### Results for point defects in crystals that contain nitrogen: outward shift of the neighbours and maximum shift of a host atom

The outward shift of the neighbours and maximum shift of a host atom of 15 point defects in crystals that contain nitrogen are listed below. They were computed with the chgnet package, using CHGNet 0.3.0.

```
crystal     crystal structure                                                                        defect  mean outward shift of neighbours (Å)  max. shift of a host atom (Å)
Al5In3N8                   Pm                                     N vacancy (site 3 of 8), cell of 31 atoms                                 0.313                            0.6
YSc5N6                   P2/m                              Y-on-Sc antisite (site 1 of 3), cell of 24 atoms                                 0.070                            0.1
Y2Sc3N5                  R-3m                                            Sc-on-Y antisite, cell of 30 atoms                                -0.083                            0.1
Si5GeN8                    Pm                                     N vacancy (site 1 of 8), cell of 27 atoms                                -0.122                            0.5
InAlN2                    R3m                                                  In vacancy, cell of 27 atoms                                 0.017                            0.2
Al3InN4                 P-43m                                                   N vacancy, cell of 31 atoms                                 0.198                            0.3
Sc2Al2InN5                R3m                                           Sc-on-In antisite, cell of 40 atoms                                -0.052                            0.1
GaAlN2                   C222  Ga-on-Al antisite, −0.5% biaxial strain in the (110) plane, cell of 32 atoms                                 0.049                            0.0
Y2Sc2InN5                 R3m                              Y-on-Sc antisite (site 1 of 2), cell of 30 atoms                                 0.084                            0.1
ZnSiN2                    R3m                                                  Si vacancy, cell of 27 atoms                                 0.454                            0.5
Si4GeSnN8                  Pm                              N-on-Si antisite (site 4 of 4), cell of 28 atoms                                -0.125                            0.8
Al3GaIn2N6                 Cm                     N vacancy (next to 2 Al, 1 Ga and 1 In), cell of 35 atoms                                 0.166                            0.2
YSc2InN4                 P2/m                             In-on-Sc antisite (site 2 of 2), cell of 32 atoms                                 0.050                            0.1
YSc4N5                   C2/m                              Y-on-Sc antisite (site 2 of 2), cell of 30 atoms                                 0.077                            0.1
Ge3N4                  P6_3/m                                     N vacancy (site 2 of 2), cell of 27 atoms                                 0.069                            0.1
```

The outward shift of the neighbours ranges from -0.125 Å for the N-on-Si antisite in Si4GeSnN8 to 0.454 Å for the Si vacancy in ZnSiN2. Knowing the maximum shift of a host atom of a crystal here says little about its outward shift of the neighbours.